**Overview of formation energy and density for crystals of four elements**

This page gives calculated formation energy and density for 8 crystals of four elements. The calculations were done in SIESTA at the RPBE level.

```
crystal      structure  formation energy (eV/atom)  density (g/cm³)
Cs2CdHgCl6       Fm-3m                       −1.63              4.2
Cd5TeSe2S2         R3m                       −0.59              4.9
MgNiPCl          I-4m2                       −0.44              3.4
Ba6NaLiN2        P-6m2                       −0.36              3.5
Pd6Bi3SbSe4         Cm                       −0.35              8.7
Pb2BiPS6          C2/m                       −0.19              5.7
Pb2BiAsS6         C2/m                       −0.18              5.6
Co3Ni3WMo        P-6m2                       −0.03             11.0
```

Of all crystals in the table, Co3Ni3WMo has the highest formation energy (−0.03 eV/atom) and Cs2CdHgCl6 the lowest formation energy (−1.63 eV/atom). There is a rough trend that the density is higher where the formation energy is higher. MgNiPCl and Cs2CdHgCl6 do not follow this. The formation energy of MgNiPCl is higher (−0.44 eV/atom versus −1.63 eV/atom), but its density of 3.4 g/cm³ is lower than the 4.2 g/cm³ of Cs2CdHgCl6.

Keep in mind that RPBE tends to overestimate volumes a little, which makes the densities a bit too low.